Crystals that contain lead: minimum direct gaps

Below are 16 crystals that contain lead. The columns give their minimum direct gaps. These values come from PBE calculations in ABINIT. The mean atomic mass does not come from the calculations. The formula fixes it.

```
crystal                    minimum direct gap (eV)  mean atomic mass (u)
HfPbO3 (R3m)                                 3.026                    87
Pb2SeS (R-3m)                                0.448                   131
Cd3PbTe2Se2 (Pm)                             1.015                   120
TiAl2PbO6 (I-42m)                            1.489                    41
Pb2SbPO6 (Fm-3m)                             2.199                    66
BaTi2PbO6 (Pmm2)                             2.717                    54
TiPbSO2 (P4/mmm)                             0.315                    64
SnPbO3 (Amm2)                                1.909                    75
ZrSnPb2O6 (Fm-3m)                            2.472                    72
SiPbC2 (P3m1)                                0.293                    65
PbZrO3 (cubic perovskite)                    2.437                    69
PbTiO3 (P4mm)                                2.893                    61
Si5PbC6 (P3m1)                               0.941                    35
Cs2SnPbBr6 (P4/mmm)                          1.101                   107
Mg3PbTe2Se2 (Pm)                             1.811                    87
Ba2TiPbO6 (P4/mmm)                           1.012                    63
```

Of all crystals here, HfPbO3 has the largest minimum direct gap. Its value is 3.026 eV. The smallest minimum direct gap is that of SiPbC2, at 0.293 eV. The minimum direct gap and the mean atomic mass seem unrelated in this set. Among the crystals here, 10 contain oxygen. For these, the minimum direct gap averages 2.047 eV. For all others it averages 0.935 eV.